# Crystals of space group C2/m: band gaps

The table lists the calculated band gaps of 8 crystals of space group C2/m, obtained with PW91 in SIESTA 5.4.2. Structures had previously been relaxed with PBE. Mean atomic mass is fixed by the formula and needs no calculation.

| crystal | mean atomic mass (u) | band gap (eV) |
|---|---|---|
| NaCrO2 | 26.7 | 1.8 |
| HfTi2SiO8 | 35.9 | 1.7 |
| Ga2O3 | 37.5 | 1.9 |
| RuOs | 145.6 | 0.0 |
| InAu7O4 | 129.8 | 0.5 |
| Ge3SnC4 | 48.1 | 0.3 |
| Fe6Co4NiPt | 68.7 | 0.0 |
| TaWSi4 | 79.5 | 0.0 |

Crystals that contain oxygen, 4 in number, average a band gap of 1.5 eV, the others 0.1 eV. In most cases the mean atomic mass is lower where the band gap is larger. InAu7O4 departs from this: its band gap is larger than that of Fe6Co4NiPt (0.5 eV against 0.0 eV), yet its mean atomic mass is higher (129.8 u against 68.7 u). With PW91, calculated band gaps usually come out smaller than measured ones.